**Table of density, minimum optical phonon frequency and mean nearest-neighbour distance for a set of crystals of space group F-43m**

This report covers 17 crystals of space group F-43m. Their density, minimum optical phonon frequency and mean nearest-neighbour distance were obtained from MACE-MPA-0 calculations carried out in MACE 0.3.16 and are given in the following table.

```
crystal,density (g/cm³),min. optical phonon at Γ (cm⁻¹),mean nearest-neighbour distance (Å)
KLaHfPbO6,7.4,-246.6,2.2405
Li2GaRh,5.7,166.1,2.6014
TaVRuW,14.0,133.3,2.7130
SrYTaZnO6,6.7,-290.5,2.1503
Cr4AlCuTe8,5.9,62.4,2.6720
InAgPdRe,12.5,79.3,2.8134
CaLaTiFeO6,5.3,-212.3,2.1119
CuIr2P2I2,8.3,-26.4,2.3923
LaAlSnPbO6,7.8,-182.4,2.1050
SrDyCdSbO6,6.6,-244.0,2.1965
ScGaAgPt,10.1,97.3,2.8114
NbCo4W,11.5,55.6,2.4882
K2MgPbO4,3.2,-167.2,2.4042
Li2AgSn,5.6,117.5,2.8485
BaMgZrTiO6,4.9,-246.8,2.1604
BaZrTiSnO6,5.9,-149.4,2.1819
Mg4GaRe,5.3,-144.2,2.8270
```

The highest minimum optical phonon frequency in the table belongs to Li2GaRh (166.1 cm⁻¹), the lowest to SrYTaZnO6 (-290.5 cm⁻¹). Crystals with a larger mean nearest-neighbour distance tend to have a higher minimum optical phonon frequency as well, although the relation is not strict. The comparison of Mg4GaRe with Li2GaRh runs against this tendency. Although the mean nearest-neighbour distance of Mg4GaRe is larger, at 2.8270 Å compared with 2.6014 Å, its minimum optical phonon frequency of -144.2 cm⁻¹ is lower than the 166.1 cm⁻¹ of Li2GaRh. Negative values appear in the phonon frequency table as a way of recording imaginary frequencies. A structure with such modes cannot be regarded as stable in this form.